### The density of states near the Fermi level and degree of spin polarisation near the Fermi level of crystals of three elements

The table below gives the density of states near the Fermi level and degree of spin polarisation near the Fermi level of 11 crystals of three elements, calculated with r2SCAN in VASP. All crystal structures were relaxed beforehand with PBE. The mean atomic mass is not a calculated result but follows from the formula.

\begin{tabular}{lrrrr}
\hline
crystal & structure & DOS within 0.2 eV of the Fermi level (states/eV per atom) & mean atomic mass (u) & degree of spin polarisation (\%) \\
\hline
CrHg2O4 & I4/mmm & 0.28 & 73.9 & 51.79 \\
TaVO4 & Cmmm & 0.33 & 49.3 & 99.76 \\
MnAl2Cu & P4/mmm & 0.38 & 43.1 & 16.57 \\
Zn2CrTe3 & Imm2 & 0.40 & 94.3 & 100.00 \\
NbMnP2 & P-3m1 & 0.56 & 52.4 & 28.71 \\
TiCuBi & P6\_3/mmc & 0.57 & 106.8 & 43.46 \\
Fe4PdPt3 & Cmmm & 0.63 & 114.4 & 54.44 \\
LaFe3Sn2 & P6/mmm & 0.68 & 90.6 & 3.86 \\
NiCuIr & P3m1 & 0.78 & 104.8 & 8.89 \\
MnCo2Pd & P4mm & 0.79 & 69.8 & 52.79 \\
ErPtBi & half-Heusler & 0.89 & 190.4 & 83.19 \\
\hline
\end{tabular}

At 100.00 %, the degree of spin polarisation near the Fermi level of Zn2CrTe3 is the highest in the table. The degree of spin polarisation near the Fermi level of LaFe3Sn2, at 3.86 %, is the lowest. Within this set of crystals, the degree of spin polarisation near the Fermi level cannot be read off from the mean atomic mass. For the 3 crystals that contain copper, the degree of spin polarisation near the Fermi level averages 22.97 %. The remaining entries average 59.32 %.